Crystals that contain nitrogen compared by minimum direct gaps

For 9 crystals that contain nitrogen, minimum direct gaps were calculated with G0W0@PBEsol, using VASP. The results are collected below. Structure relaxation had been done beforehand with PBEsol. Mean atomic masses are taken from the formulas, not from the calculations.

```json
[
  {"crystal": "GaInN2 (P3m1)", "mean atomic mass (u)": 53.1, "minimum direct gap (eV)": 1.0},
  {"crystal": "ScInN2 (P-4m2)", "mean atomic mass (u)": 46.9, "minimum direct gap (eV)": 2.8},
  {"crystal": "ScGaN2 (P3m1)", "mean atomic mass (u)": 35.7, "minimum direct gap (eV)": 3.2},
  {"crystal": "Si2N2O (Cmc2_1)", "mean atomic mass (u)": 20.0, "minimum direct gap (eV)": 7.1},
  {"crystal": "Sc3Al2GaN6 (Cm)", "mean atomic mass (u)": 28.5, "minimum direct gap (eV)": 4.2},
  {"crystal": "ScAl2GaN4 (P3m1)", "mean atomic mass (u)": 28.1, "minimum direct gap (eV)": 4.5},
  {"crystal": "AlN (zinc blende)", "mean atomic mass (u)": 20.5, "minimum direct gap (eV)": 5.8},
  {"crystal": "Sc2AlInN4 (I-4m2)", "mean atomic mass (u)": 36.0, "minimum direct gap (eV)": 2.8},
  {"crystal": "Zr2N2O (I4/mmm)", "mean atomic mass (u)": 45.3, "minimum direct gap (eV)": 3.0}
]
```

A larger minimum direct gap tends to come with a lower mean atomic mass. Zr2N2O and Sc2AlInN4 go against this. Zr2N2O has the larger minimum direct gap (3.0 eV against 2.8 eV), yet its mean atomic mass, 45.3 u, is higher than that of Sc2AlInN4, 36.0 u. No crystal in the table exceeds the minimum direct gap of Si2N2O, 7.1 eV, and none falls below that of GaInN2, 1.0 eV.